### Results for crystals of space group C2: electronic permittivity, formation energy and volume per atom

For 13 crystals of space group C2, we calculated the electronic permittivity, formation energy and volume per atom with r2SCAN, using the unnamed plane-wave code. The results are collected in the table.

| crystal | electronic relative permittivity | formation energy (eV/atom) | volume per atom (Å³) |
|---|---|---|---|
| YScSi2O7 | 3.217 | -3.481 | 12.154 |
| TiSi2O6 | 2.770 | -3.072 | 14.291 |
| Y2ScCu2AgO6 | 4.886 | -2.540 | 14.802 |
| Si3SnO8 | 2.428 | -2.612 | 15.150 |
| Al2Ga4P5N | 8.711 | -0.578 | 18.404 |
| Li2Al2SeS3 | 4.150 | -1.434 | 20.602 |
| Li2Ga2SeS3 | 4.769 | -1.172 | 20.771 |
| Al2Ga3InP6 | 8.725 | -0.562 | 21.197 |
| Li2In2SeS3 | 4.806 | -1.125 | 23.655 |
| Mg2GeSnAs2P2 | 9.040 | -0.392 | 24.781 |
| GaPSe2S2 | 5.745 | -0.449 | 24.867 |
| AlAgSiTe2Se2 | 7.230 | -0.456 | 28.052 |
| Mg3ZnTe2Se2 | 5.189 | -1.102 | 28.716 |

On the whole, the formation energy rises with the electronic permittivity: where the electronic permittivity is higher, the formation energy is mostly higher too. YScSi2O7 and Si3SnO8 go against this tendency. The electronic permittivity is 3.217 for YScSi2O7 and 2.428 for Si3SnO8, so it is higher for YScSi2O7, but the formation energy of YScSi2O7 is lower: -3.481 eV/atom compared with -2.612 eV/atom.